### Computed minimum direct gap and surface energy for films that contain aluminium

We calculate the minimum direct gap and surface energy of 9 films that contain aluminium with PBE, using VASP, and collect the results in the table below.

\begin{tabular}{lrrrr}
\hline
crystal & crystal structure & film & minimum direct gap (eV) & surface energy (J/m²) \\
\hline
ScAlN2(100) & C2/m & 19.7 Å & 1.017 & 1.015 \\
Al2Ga3P5(100) & I-4m2 & 7.8 Å & 1.816 & 0.794 \\
AlBSb2(11-20) & R3m & 8.1 Å & 0.674 & 0.430 \\
HfAl2CdO6(11-20) & P-3m1 & 6.8 Å & 2.196 & 0.703 \\
AlGaS3(100) & C2/m & 15.1 Å & 1.671 & 0.161 \\
InAlN2(010) & Pmc2\_1 & 11.6 Å & 1.052 & 1.447 \\
NaLiAl2S4(11-20) & P3m1 & 5.8 Å & 1.925 & 0.172 \\
AlGaSbAs(11-20) & R3m & 10.6 Å & 0.834 & 0.512 \\
AlGa4As5(010) & Cm & 8.2 Å & 1.250 & 0.584 \\
\hline
\end{tabular}

Across the table, the surface energy does not follow the minimum direct gap in any clear way. The surface energy ranges from 0.161 J/m² for AlGaS3(100) to 1.447 J/m² for InAlN2(010).